**Calculated formation energy and volume per atom of crystals of three elements**

I used VASP with SCAN+rVV10 to calculate the formation energy and volume per atom for 7 crystals of three elements. The table gives the values I obtained. Unlike the other columns, the mean atomic mass comes from the formula and not from the calculations.

| crystal | mean atomic mass (u) | formation energy (eV/atom) | volume per atom (Å³) |
|---|---|---|---|
| Al2CO (R-3m) | 20 | -1.520 | 9.807 |
| Mg2ZnS3 (P-3m1) | 35 | -1.372 | 16.886 |
| Mo3AsP2 (P-62c) | 71 | -0.513 | 14.758 |
| TiTa3Si8 (C222) | 68 | -0.441 | 14.167 |
| In2TeSe (Fmmm) | 109 | -0.389 | 30.055 |
| TaW5Mo2 (I4/mmm) | 162 | -0.056 | 15.759 |
| SiPbP2 (I-42d) | 74 | -0.023 | 22.301 |

Crystals with a higher mean atomic mass mostly have a higher formation energy as well, though this is a tendency and not a strict rule. I noticed at least one case that does not fit. With 71 u, the mean atomic mass of Mo3AsP2 is higher than the 68 u of TiTa3Si8, but the formation energy of Mo3AsP2 is lower, at -0.513 eV/atom against -0.441 eV/atom. At the top of the range for formation energy is SiPbP2 with -0.023 eV/atom, and at the bottom is Al2CO with -1.520 eV/atom.